Volume per atom and density of crystals that contain mercury

With AM05 in VASP, the volume per atom and density were calculated for 8 crystals that contain mercury. The results are listed in the table.

\begin{tabular}{lrrr}
\hline
crystal & structure & volume per atom (Å³) & density (g/cm³) \\
\hline
HgCdTe2 & P-4m2 & 34.9 & 6.76 \\
HgPb2Se3 & P-3m1 & 26.7 & 8.83 \\
HgSe & zinc blende & 29.3 & 7.91 \\
HgPdPb4 & I422 & 25.6 & 12.29 \\
HgS & zinc blende & 25.8 & 7.50 \\
MgHg4O5 & R3m & 16.3 & 9.22 \\
Hg2TeSe & P-4m2 & 32.1 & 7.85 \\
CdHg3Te4 & P-43m & 35.0 & 7.27 \\
\hline
\end{tabular}

On the whole, the density is lower in crystals whose volume per atom is larger. The trend is not without exceptions. One exception is HgSe compared with HgS: HgSe has the larger volume per atom of the two (29.3 Å³ against 25.8 Å³), yet its density is higher (7.91 g/cm³ against 7.50 g/cm³). A larger volume per atom is found for HgSe than for HgS. Even so, HgSe is denser. Density is the mean atomic mass divided by the volume per atom, and the mean atomic mass of HgSe is 140 u, against 116 u for HgS. The heavier atoms are the reason. A close pair in volume per atom is formed by HgPdPb4 and HgS, with 25.6 Å³ and 25.8 Å³. In density they are clearly apart: 12.29 g/cm³ and 7.50 g/cm³.